# Table of band gaps for crystals of four elements

The table lists band gaps for 10 crystals of four elements, calculated with SOGGA11 in VASP 6.6.1. The crystal structures had been relaxed with r2SCAN before these calculations. The mean atomic mass is derived from the composition alone, not from the calculations.

```
crystal            band gap (eV)  mean atomic mass (u)
Al2CuAgS4 (I-42m)           1.16                  44.2
BaSrCu6O8 (Immm)            0.00                  45.9
CdCu2GeTe4 (I-4)            0.00                 102.8
CoCu3Pd4O8 (R-3m)           0.00                  50.2
Y3GaCu4O8 (C2/m)            1.45                  44.9
Sc2CuAgS4 (I-42m)           1.36                  48.7
YGaCu2O4 (Imm2)             1.26                  43.7
La2MgTiO6 (R-3)             3.40                  44.6
CdCu2GeTe4 (Ama2)           0.00                 102.8
Co3CuPd4O8 (R-3m)           0.00                  49.6
```

A larger band gap tends to go with a lower mean atomic mass in this set. Compare Y3GaCu4O8 with Al2CuAgS4: band gap 1.45 eV and 1.16 eV, mean atomic mass 44.9 u and 44.2 u. Here the larger band gap comes with the higher mean atomic mass. Another case is La2MgTiO6 against YGaCu2O4. The band gap is 3.40 eV for La2MgTiO6 and 1.26 eV for YGaCu2O4, so La2MgTiO6 has the larger band gap. Its mean atomic mass, however, is higher, at 44.6 u compared with 43.7 u for YGaCu2O4.